# Point defects in crystals that contain germanium compared by defect formation energy and density of states near the Fermi level

For 6 point defects in crystals that contain germanium, the defect formation energy and density of states near the Fermi level were calculated in Quantum ESPRESSO 7.5 at the PBEsol level and are listed below.

| crystal | crystal structure | defect | defect formation energy (eV) | DOS within 0.4 eV of the Fermi level (states/eV per atom) |
|---|---|---|---|---|
| Si4GeC3 | P-43m | Ge interstitial, cell of 33 atoms | 2.9 | 0.101 |
| Si4Ge3C | R3m | C-on-Si antisite (site 2 of 4), cell of 32 atoms | 1.7 | 0.115 |
| SnGeSiC | P3m1 | Sn vacancy, cell of 35 atoms | 3.4 | 0.199 |
| GeP3 | R-3m | Ge vacancy, cell of 31 atoms | 1.3 | 0.215 |
| NiPdGe | P4/nmm | Pd vacancy, cell of 23 atoms | 1.6 | 0.247 |
| SiGe2Pb | R3m | Pb vacancy, cell of 27 atoms | 0.3 | 0.272 |

Of all entries, the Sn vacancy in SnGeSiC has the highest defect formation energy at 3.4 eV, while the Pb vacancy in SiGe2Pb has the lowest at 0.3 eV. By and large, density of states near the Fermi level decreases as defect formation energy increases across these crystals. Compare the Sn vacancy in SnGeSiC with the Ge interstitial in Si4GeC3. The defect formation energy of the Sn vacancy in SnGeSiC is higher (3.4 eV against 2.9 eV), yet its density of states near the Fermi level (0.199 states/eV per atom) is higher than that of the Ge interstitial in Si4GeC3 (0.101 states/eV per atom).

Energies are for neutral defects, with the pure elements as the source and sink of atoms.